This table gives calculated density of states near the Fermi level, formation energy, mean nearest-neighbour distance and density for 19 crystals of space group C2/m. The method is rev-vdW-DF2, and the calculations were done in VASP.

| crystal | DOS within 0.2 eV of the Fermi level (states/eV per atom) | formation energy (eV/atom) | mean nearest-neighbour distance (Å) | density (g/cm³) |
|---|---|---|---|---|
| MoSn2Te6 | 0.626 | -0.089 | 2.84 | 6.9 |
| Nb2Mo3 | 0.585 | -0.082 | 2.72 | 9.6 |
| GeSn2Se6 | 0.178 | -0.254 | 2.67 | 5.7 |
| NbSnSe4 | 0.435 | -0.546 | 2.64 | 6.0 |
| Ge2Sn2Se3S3 | 0.383 | -0.347 | 2.61 | 5.1 |
| ZnHgSe2 | 0.463 | -0.232 | 2.60 | 8.0 |
| HfPtSe4 | 0.136 | -0.770 | 2.58 | 8.1 |
| FeNiBr4 | 0.738 | -0.611 | 2.56 | 5.0 |
| Ti3Te2Se2S2 | 0.368 | -1.105 | 2.53 | 4.9 |
| HfWS4 | 0.500 | -1.126 | 2.46 | 7.0 |
| NiAsSe3 | 0.597 | -0.118 | 2.44 | 5.9 |
| TiMo2S6 | 0.340 | -1.045 | 2.40 | 4.4 |
| FeCuCl4 | 0.608 | -0.775 | 2.40 | 3.5 |
| PdSb2S6 | 0.299 | -0.219 | 2.39 | 4.6 |
| NiAsS3 | 0.540 | -0.197 | 2.29 | 4.2 |
| CoAsS3 | 0.062 | -0.336 | 2.28 | 4.2 |
| CrPS3 | 0.440 | -0.461 | 2.17 | 3.2 |
| TiPS3 | 0.592 | -0.828 | 2.16 | 3.1 |
| B2SbN | 0.101 | 0.082 | 1.70 | 5.1 |

- The density ranges from 3.1 g/cm³ for TiPS3 to 9.6 g/cm³ for Nb2Mo3.
- There is a broad trend in the table. A higher density tends to go with a larger mean nearest-neighbour distance, though not in every case.
- Not every crystal fits. B2SbN has the higher density (5.1 g/cm³, against 3.5 g/cm³ for FeCuCl4) but the smaller mean nearest-neighbour distance (1.70 Å, against 2.40 Å).
- The 9 crystals that contain sulfur have a mean density of 4.5 g/cm³. For the others, the mean is 6.4 g/cm³.
- Compare FeNiBr4 and B2SbN. Their densities nearly match at 5.0 g/cm³ and 5.1 g/cm³, while their mean nearest-neighbour distances are 2.56 Å and 1.70 Å.